The values in the table were obtained from PBEsol calculations in VASP and cover the density of states near the Fermi level and defect formation energy of 9 point defects in crystals that contain copper.

```
crystal,crystal structure,defect,DOS within 0.4 eV of the Fermi level (states/eV per atom),defect formation energy (eV)
Ni2CuAg3Sn2,Amm2,"Ni-on-Cu antisite, cell of 32 atoms",0.48,-0.10
NiCu7,Fm-3m,"Ni-on-Cu antisite (next to 12 Cu), cell of 32 atoms",0.39,0.05
ZrTaCu,I4mm,"Ta-on-Zr antisite, cell of 27 atoms",0.89,0.30
Cu4Pt,Immm,"Pt-on-Cu antisite (next to 8 Cu and 4 Pt), cell of 35 atoms",0.40,0.32
ZnNiCu2,P4/mmm,"Cu-on-Zn antisite, −1.6% biaxial strain in the (001) plane, cell of 32 atoms",0.30,0.52
AlCu6Sn,Pmm2,"Cu vacancy (site 2 of 4), cell of 31 atoms",0.30,0.76
Al5CuMo2,P4/mmm,"B interstitial, cell of 33 atoms",0.21,0.76
Al5Cu4Ag,Cm,"Al-on-Cu antisite (next to 7 Al and 4 Cu), cell of 30 atoms",0.23,1.10
Zn2NiCu,Pmmm,"Ni vacancy, cell of 31 atoms",0.38,1.11
```

The defect formation energy ranged from -0.10 eV for the Ni-on-Cu antisite in Ni2CuAg3Sn2 to 1.11 eV for the Ni vacancy in Zn2NiCu, so these two crystals had the lowest and the highest defect formation energy in the set. Across the table, the density of states near the Fermi level was generally lower for crystals whose defect formation energy was higher. Against this tendency, the Ni vacancy in Zn2NiCu had a higher defect formation energy than the B interstitial in Al5CuMo2 (1.11 eV against 0.76 eV) but a density of states near the Fermi level that was higher (0.38 states/eV per atom against 0.21 states/eV per atom).

All defects were treated as neutral. Their energies were taken relative to the pure elements, with which the atoms were exchanged.